# Films that contain calcium: mean nearest-neighbour distance and surface energy

The mean nearest-neighbour distance and surface energy listed here for 13 films that contain calcium are calculated values (PET-OMAD-S, UPET 0.3.1).

```json
[
  {"crystal": "CaScTlN2(11-20)", "crystal structure": "R3m", "film": "6.8 Å", "mean nearest-neighbour distance (Å)": 2.142, "surface energy (J/m²)": 1.3},
  {"crystal": "Ca2PN3(001)", "crystal structure": "Cmce", "film": "5.6 Å", "mean nearest-neighbour distance (Å)": 1.854, "surface energy (J/m²)": 1.2},
  {"crystal": "CaZn3Se4(010)", "crystal structure": "Amm2", "film": "5.1 Å", "mean nearest-neighbour distance (Å)": 2.413, "surface energy (J/m²)": 1.1},
  {"crystal": "CaPd2Ge2(100)", "crystal structure": "I4/mmm", "film": "6.4 Å", "mean nearest-neighbour distance (Å)": 2.563, "surface energy (J/m²)": 1.0},
  {"crystal": "SrCaZn4P4(010)", "crystal structure": "C2/m", "film": "8.0 Å", "mean nearest-neighbour distance (Å)": 2.474, "surface energy (J/m²)": 0.8},
  {"crystal": "CaPd2As2(100)", "crystal structure": "I4/mmm", "film": "4.3 Å", "mean nearest-neighbour distance (Å)": 2.500, "surface energy (J/m²)": 0.8},
  {"crystal": "Ca2TeSe(11-20)", "crystal structure": "R-3m", "film": "6.5 Å", "mean nearest-neighbour distance (Å)": 2.949, "surface energy (J/m²)": 0.8},
  {"crystal": "CaCdPb(10-10)", "crystal structure": "P-62m", "film": "20.0 Å", "mean nearest-neighbour distance (Å)": 3.062, "surface energy (J/m²)": 0.7},
  {"crystal": "Ca3Hg2(100)", "crystal structure": "P4/mbm", "film": "8.4 Å", "mean nearest-neighbour distance (Å)": 3.087, "surface energy (J/m²)": 0.7},
  {"crystal": "CaMg2Sb2(0001)", "crystal structure": "P-3m1", "film": "22.4 Å", "mean nearest-neighbour distance (Å)": 2.890, "surface energy (J/m²)": 0.6},
  {"crystal": "CaHgSb(10-10)", "crystal structure": "P-62m", "film": "6.9 Å", "mean nearest-neighbour distance (Å)": 3.050, "surface energy (J/m²)": 0.5},
  {"crystal": "CaTe(001)", "crystal structure": "rock salt", "film": "15.7 Å", "mean nearest-neighbour distance (Å)": 3.112, "surface energy (J/m²)": 0.3},
  {"crystal": "Ca6MgAu(010)", "crystal structure": "C2/m", "film": "8.7 Å", "mean nearest-neighbour distance (Å)": 3.073, "surface energy (J/m²)": 0.3}
]
```

A higher surface energy generally goes with a smaller mean nearest-neighbour distance here, though not in every case. The tendency fails for Ca3Hg2(100) compared with CaHgSb(10-10). Its surface energy is higher (0.7 J/m² against 0.5 J/m²), but its mean nearest-neighbour distance is larger (3.087 Å against 3.050 Å). Compared with SrCaZn4P4(010), CaPd2Ge2(100) too combines a higher surface energy (1.0 J/m² against 0.8 J/m²) with a larger mean nearest-neighbour distance (2.563 Å against 2.474 Å).